### Calculated transverse speed of sound and shear modulus of crystals of space group P-3m1

For this exercise I calculated the transverse speed of sound and shear modulus of 10 crystals of space group P-3m1 with PBEsol, running VASP 6.6.1, and collected the results in the table below. Keep in mind that these calculations say nothing about whether each crystal can actually be made. Some are known only on paper.

\begin{tabular}{lrr}
\hline
crystal & transverse speed of sound (km/s) & shear modulus (GPa) \\
\hline
CsMo2BiO8 & 1.547 & 10.06 \\
SrCa2F6 & 3.221 & 38.12 \\
Sc3AuRh2 & 2.165 & 40.65 \\
LiCrS2 & 3.627 & 44.17 \\
In3Rh2 & 2.224 & 47.88 \\
Si3Ge & 4.311 & 58.72 \\
PdRu & 2.762 & 94.36 \\
HfNb2CN2 & 4.170 & 177.17 \\
ZrNb2MoN4 & 4.834 & 193.51 \\
SiC5 & 9.396 & 299.96 \\
\hline
\end{tabular}

No crystal in the table has a transverse speed of sound above that of SiC5 (9.396 km/s) or below that of CsMo2BiO8 (1.547 km/s). As a rule, where the transverse speed of sound is higher, the shear modulus is higher too. Compare SrCa2F6 with In3Rh2: with transverse speed of sound values of 3.221 km/s and 2.224 km/s, the transverse speed of sound of SrCa2F6 is higher. Its shear modulus, however, is lower, at 38.12 GPa against 47.88 GPa.